Each row is one of 16 crystals of the CsCl type. The columns give the Fermi velocity, density of states near the Fermi level and volume per atom. These are calculated values (rSCAN, GPAW).

| crystal | mean Fermi velocity (×10⁵ m/s) | DOS within 0.2 eV of the Fermi level (states/eV per atom) | volume per atom (Å³) |
|---|---|---|---|
| TiOs | 7.69 | 0.17 | 14.595 |
| ZnCu | 14.09 | 0.24 | 12.472 |
| AlRh | 5.99 | 0.26 | 13.320 |
| LiAg | 10.72 | 0.28 | 15.648 |
| CuSi | 12.26 | 0.37 | 13.311 |
| YCu | 6.24 | 0.56 | 20.725 |
| TaMo | 7.71 | 0.61 | 16.622 |
| VMo | 6.71 | 0.67 | 14.280 |
| ScAg | 5.17 | 0.72 | 19.920 |
| LuRu | 5.61 | 0.88 | 18.216 |
| LaAg | 5.19 | 0.88 | 27.779 |
| MnSi | 4.23 | 0.91 | 10.700 |
| VCr | 4.61 | 0.97 | 12.156 |
| LaMg | 3.46 | 1.02 | 31.564 |
| YMg | 3.37 | 1.13 | 27.687 |
| NiPt | 3.67 | 1.45 | 12.949 |

We find no clear link between Fermi velocity and volume per atom in this data.